### A table of electron affinity, ionisation energy and band gap for films that contain oxygen

We calculated the electron affinity, ionisation energy and band gap of 13 films that contain oxygen with LDA, using VASP 6.6.1, and list them in the table. Before these calculations, the structures were relaxed with PBE, which is not the method used for the values themselves.

```
crystal        crystal structure                   film  electron affinity (eV)  ionisation energy (eV)  band gap (eV)
Cu2O(111)                  Pn-3m                  9.9 Å                   4.748                    5.25           0.50
LiLaTiO4(100)             P4/nmm                  9.4 Å                   3.167                    5.33           2.16
HfSiO4(110)                F-43m                 11.7 Å                   5.053                    5.83           0.77
ZrSO(100)                 P4/nmm                 19.9 Å                   5.100                    6.10           1.00
MgZnO2(100)               Pmn2_1                  9.9 Å                   4.095                    6.12           2.02
Ti3S2O4(001)                   –  9 Å, S at the surface                   5.789                    6.34           0.55
ZrHfO4(001)               P2_1/c                  8.1 Å                   3.469                    6.67           3.20
InHO2(110)                Pmn2_1                 13.6 Å                   5.657                    6.94           1.28
ZnSnO3(0001)                 R-3                 14.3 Å                   5.637                    7.27           1.63
NbVO5(010)                    Cm                  7.5 Å                   5.435                    7.36           1.92
LiNbO3(10-11)                  –  9 Å, O at the surface                   4.088                    7.64           3.55
SiO2(100)               P4_32_12                  7.6 Å                   2.974                    8.35           5.37
SiGeO4(110)               C222_1                  5.1 Å                   4.805                    8.75           3.95
```

Of the crystals in the table, SiO2(100) has the largest band gap, at 5.37 eV, while Cu2O(111) has the smallest, at 0.50 eV. Crystals with a larger band gap tend to have a higher ionisation energy as well. One exception is LiLaTiO4(100), which has a larger band gap than Ti3S2O4(001) (2.16 eV against 0.55 eV) but a lower ionisation energy (5.33 eV against 6.34 eV).